For each of 20 point defects in crystals that contain gold, the outward shift of the neighbours and maximum shift of a host atom were calculated using PBEsol as implemented in VASP, and the results are collected in the following table.

| crystal | crystal structure | defect | mean outward shift of neighbours (Å) | max. shift of a host atom (Å) |
|---|---|---|---|---|
| InAgAu | half-Heusler | Au-on-Ag antisite, cell of 24 atoms | 0.009 | 0.0 |
| Rb2KAu3Sb2 | R-3m | Rb-on-K antisite, cell of 32 atoms | 0.006 | 0.0 |
| AgAuTe4 | P2/c | Ag-on-Au antisite, cell of 24 atoms | 0.048 | 0.1 |
| Au | I4/mmm | Au vacancy, +1.6% biaxial strain in the (001) plane, cell of 26 atoms | −0.050 | 0.1 |
| AgAu3 | Cu3Au type | Au vacancy, cell of 31 atoms | −0.046 | 0.1 |
| AuPd | R-3m | Au vacancy, +1% biaxial strain in the (0001) plane, cell of 31 atoms | −0.050 | 0.1 |
| Li2CdAu | Heusler | Au-on-Li antisite, cell of 32 atoms | 0.087 | 0.1 |
| Au2Bi | cubic Laves | Bi-on-Au antisite, cell of 24 atoms | 0.075 | 0.1 |
| AuSn2 | fluorite | Au vacancy, cell of 23 atoms | −0.152 | 0.2 |
| Hf4Al6AgAu | C2/m | Al vacancy (next to 4 Al and 2 Au), cell of 35 atoms | −0.130 | 0.2 |
| Na2AuSn | F-43m | Au-on-Na antisite (next to 4 Na and 4 Sn), cell of 32 atoms | −0.133 | 0.3 |
| K3AuGe4 | Pmmn | Au-on-Ge antisite (site 2 of 2), cell of 32 atoms | −0.010 | 0.3 |
| Au5Sb | R32 | Sb-on-Au antisite (next to 9 Au and 3 Sb), cell of 24 atoms | 0.061 | 0.3 |
| NaAuO2 | Cmcm | Au vacancy, cell of 31 atoms | 0.184 | 0.3 |
| CaAl9CoAu | P-6m2 | Co-on-Al antisite (10-fold site), cell of 24 atoms | −0.167 | 0.4 |
| Na2Au | I4/mcm | Na vacancy, cell of 23 atoms | −0.042 | 0.4 |
| CsAuSe | Cmcm | Se vacancy, cell of 23 atoms | −0.276 | 0.4 |
| RbAuSe | Cmcm | Rb-on-Au antisite, +1.5% biaxial strain in the (001) plane, cell of 24 atoms | 0.636 | 0.6 |
| Cs4Au6S5 | P31m | Au-on-S antisite (3-fold site), cell of 30 atoms | −0.524 | 0.6 |
| YAgAu4 | F-43m | Y-on-Au antisite, cell of 24 atoms | −0.003 | 1.0 |

The values of outward shift of the neighbours span the interval between −0.524 Å, for the Au-on-S antisite in Cs4Au6S5, and 0.636 Å, for the Rb-on-Au antisite in RbAuSe. The maximum shift of a host atom and the outward shift of the neighbours do not appear to be correlated in any obvious way for these crystals.